Films that contain tin and their electron affinity and band gap

For 10 films that contain tin, the electron affinity and band gap were calculated with LDA. The program used was SIESTA. The table below shows the results. Before these calculations, the structures had been relaxed with PBE, which is a different method.

| crystal | crystal structure | film | electron affinity (eV) | band gap (eV) |
|---|---|---|---|---|
| Rb2SnF6(10-10) | P-3m1 | 5.4 Å | 2.11 | 5.10 |
| Si3Sn(11-20) | P3m1 | 8.1 Å, H-capped | 3.38 | 1.46 |
| Si5Sn(11-20) | P3m1 | 6.0 Å, H-capped | 3.50 | 1.41 |
| Si2GeSn(11-20) | R3m | 8.2 Å, H-capped | 3.53 | 1.11 |
| GeSn(110) | zinc blende | 4.4 Å, H-capped | 3.56 | 1.44 |
| SnPbSeS(11-20) | R3m | 8.5 Å | 3.68 | 1.00 |
| SnTe(110) | rock salt | 13.6 Å | 4.22 | 0.46 |
| MgSnAs2(110) | I-42d | 6.5 Å | 4.75 | 0.49 |
| SnS2(001) | Fd-3m | 5.3 Å | 5.03 | 0.96 |
| ZnSnO3(11-20) | R3c | 5.4 Å | 5.77 | 1.10 |

The electron affinity and the band gap tend to move in opposite directions: a larger electron affinity usually goes with a smaller band gap. ZnSnO3(11-20) and SnTe(110) do not follow this tendency. ZnSnO3(11-20) has the larger electron affinity (5.77 eV against 4.22 eV), but its band gap is larger (1.10 eV against 0.46 eV).